## Summary of band gaps for crystals that contain titanium

Listed below are 10 crystals that contain titanium together with their band gaps. These values were obtained from RPBE+U calculations in VASP. The calculations were performed on structures that had been relaxed beforehand with PBE. The values of mean atomic mass were taken from the formulas and are not outputs of the calculations.

| crystal | structure | mean atomic mass (u) | band gap (eV) |
|---|---|---|---|
| Na2TiNiO4 | P2/m | 27.1 | 2.24 |
| Sr2ZrTiO6 | I4/m | 41.0 | 2.95 |
| TiInO3 | R3c | 42.1 | 0.00 |
| TiIn3O6 | R3 | 48.8 | 0.00 |
| BaTiAl2O6 | R32 | 33.5 | 1.68 |
| Sr2HfTiO6 | Pmm2 | 49.8 | 3.05 |
| Sr2ZrTiO6 | P4/mbm | 41.0 | 2.40 |
| Ti2O3 | R-3c | 28.7 | 0.00 |
| Sr2TiNbO6 | P4/mmm | 41.2 | 0.00 |
| Sr2ZrTiO6 | P4/mcc | 41.0 | 2.88 |

Despite closely similar values of mean atomic mass (41.0 u for Sr2ZrTiO6 (I4/m), 41.2 u for Sr2TiNbO6), the band gap is 2.95 eV for Sr2ZrTiO6 (I4/m) and 0.00 eV for Sr2TiNbO6. Comparing mean atomic mass with band gap across the table does not reveal a consistent trend. For the 3 crystals in the table that contain zirconium, the mean band gap amounts to 2.74 eV. The remaining crystals average 1.00 eV.

Calculations of this kind do not establish whether all of these crystals can be made, and some of them exist only on paper.